Table of volume per atom and density for crystals that contain boron

The table lists the volume per atom and density of 10 crystals that contain boron, calculated with RPBE in VASP 6.6.1. Mean atomic masses follow directly from the formulas and are not calculation results.

```
crystal                    volume per atom (Å³)  density (g/cm³)  mean atomic mass (u)
HfB2 (P6/mmm)                              10.1            10.97                 66.70
ZrB (rock salt)                            15.0             5.65                 51.02
BAs (zinc blende)                          14.2             5.00                 42.87
ZrB (P4/mmm)                               17.6             4.81                 51.02
BaZrB3 (cubic perovskite)                  21.0             4.12                 52.20
BBr2 (I4/mmm)                              27.3             3.46                 56.87
BN (zinc blende)                            6.0             3.41                 12.41
BP (zinc blende)                           11.9             2.91                 20.89
MgB2 (cubic Laves)                          9.2             2.77                 15.31
BPO4 (I-4)                                 11.4             2.58                 17.63
```

In most cases, the higher the mean atomic mass, the larger the volume per atom. The trend does not hold for HfB2 and ZrB (rock salt), among others: HfB2 has the higher mean atomic mass of the two (66.70 u against 51.02 u) but a smaller volume per atom (10.1 Å³ against 15.0 Å³). Along BN 6.0 Å³, BP 11.9 Å³, BAs 14.2 Å³, where one element moves down its group, each step brings a rise in volume per atom. Values of volume per atom range from 6.0 Å³ for BN to 27.3 Å³ for BBr2.